**Crystals that contain chlorine: maximum zone-centre phonon frequency without LO shift, formation energy and minimum optical phonon frequency**

We calculated the maximum zone-centre phonon frequency without LO shift, formation energy and minimum optical phonon frequency of 12 crystals that contain chlorine with MACE-MPA-0+D3(BJ), using MACE, and collect the values below.

```
crystal      structure  max. phonon at Γ, no LO shift (cm⁻¹)  formation energy (eV/atom)  min. optical phonon at Γ (cm⁻¹)
RbNaCl2O8          R3m                               1119.05                      −0.801                          −129.31
CuBiTeCl2         Cmcm                                286.62                      −0.557                           −91.35
Tl3BiCl6         Fm-3m                                275.45                      −1.146                           −75.44
Ag2ICl            P4mm                                162.98                      −0.457                           −28.10
Cd3HgBr3Cl5         Cm                                226.09                      −1.106                            27.68
SbAsI3Cl3           P3                                292.98                      −0.781                            38.64
MnPbI2Cl2         P2/m                                198.78                      −1.084                            47.46
NaAgCl2         P4/mmm                                194.07                      −1.306                            50.60
Na4BrCl3        I4/mmm                                196.61                      −1.981                            71.39
BaYbPCl            R3m                                234.28                      −1.795                            75.90
K2BrCl            R-3m                                149.94                      −2.103                            83.75
Li2ReCl6           R-3                                323.16                      −1.366                            92.40
```

No crystal in the table exceeds the formation energy of Ag2ICl, and none falls below that of K2BrCl. The table shows a tendency for the formation energy to drop as the minimum optical phonon frequency rises. Compare Ag2ICl and RbNaCl2O8: the minimum optical phonon frequency is −28.10 cm⁻¹ for Ag2ICl and −129.31 cm⁻¹ for RbNaCl2O8, while the formation energy is −0.457 eV/atom and −0.801 eV/atom. Against the tendency, the formation energy of Ag2ICl is higher. Crystals that contain bromine (3 in the table) reach a mean formation energy of −1.730 eV/atom, compared with −1.033 eV/atom for the rest. In the phonon table, imaginary frequencies are written as negative numbers. Their presence means that this form of the structure is not stable.